The following table gives 13 crystals of four elements together with their shear modulus, elastic constant C11, Debye temperature and bulk modulus, as obtained from vdW-DF-C09 calculations run in SIESTA.

| crystal | structure | shear modulus (GPa) | C11 (GPa) | elastic Debye temperature (K) | bulk modulus (GPa) |
|---|---|---|---|---|---|
| BaCd2TeC | P3m1 | 25.31 | 80.53 | 221.89 | 54.5 |
| ScAlBi2O6 | R3 | 56.21 | 265.67 | 390.41 | 150.9 |
| Ga2InSbAs2 | P3m1 | 28.01 | 92.92 | 252.29 | 52.7 |
| CdMoSiO6 | P312 | 56.43 | 303.95 | 478.84 | 148.8 |
| Li2ZnSnS4 | I-42m | 19.02 | 65.92 | 293.84 | 47.2 |
| CsKCdSe2 | P-4m2 | 6.97 | 36.04 | 132.26 | 27.4 |
| HfCdMoO6 | P312 | 53.09 | 282.63 | 392.71 | 134.7 |
| InBSbP | R3m | 44.25 | 135.73 | 342.66 | 73.6 |
| Li2VSbO6 | R-3 | 95.76 | 276.65 | 691.71 | 154.0 |
| Li2SbPO6 | R-3 | 103.76 | 307.08 | 735.43 | 165.6 |
| In3AgSb2Te2 | P-4m2 | 16.20 | 67.32 | 172.80 | 43.6 |
| ScAlIn2O6 | R3 | 74.35 | 313.26 | 531.23 | 177.1 |
| CdPbSeS | R3m | 24.44 | 86.87 | 210.24 | 64.5 |

The Debye temperature ranges from 132.26 K for CsKCdSe2 up to 735.43 K for Li2SbPO6. Crystals with a higher Debye temperature tend to have a higher shear modulus as well, although the trend is not strict. Li2ZnSnS4 and BaCd2TeC are an example that does not fit. Although the Debye temperature of Li2ZnSnS4 is higher (293.84 K, versus 221.89 K for BaCd2TeC), its shear modulus is lower (19.02 GPa, versus 25.31 GPa). The mean Debye temperature is 536.72 K for the 6 crystals that contain oxygen and 232.28 K for all other crystals in the table.